# Computed data for crystals that contain scandium: transverse speeds of sound

We calculated the transverse speeds of sound of 7 crystals that contain scandium with LDA in SIESTA. The table collects the results. The column of mean atomic mass comes from the formula, not from the calculations.

```
crystal                mean atomic mass (u)  transverse speed of sound (km/s)
Sc2Te3 (R-3m)                          94.5                             2.043
ScIr3 (Cu3Au type)                    155.4                             2.724
ScAl3 (Cu3Au type)                     31.5                             4.929
ScNiSb (half-Heusler)                  75.1                             3.294
Sc2GaN3 (P-3m1)                        33.6                             4.863
ScNiP (half-Heusler)                   44.9                             4.081
Sc2CN (R-3m)                           29.0                             5.017
```

As a tendency, a lower mean atomic mass is found together with a higher transverse speed of sound. Compared with Sc2Te3, ScIr3 has the higher transverse speed of sound (2.724 km/s against 2.043 km/s), yet its mean atomic mass is higher, at 155.4 u against 94.5 u. Sc2CN has the highest transverse speed of sound in the table (5.017 km/s), and Sc2Te3 has the lowest transverse speed of sound (2.043 km/s).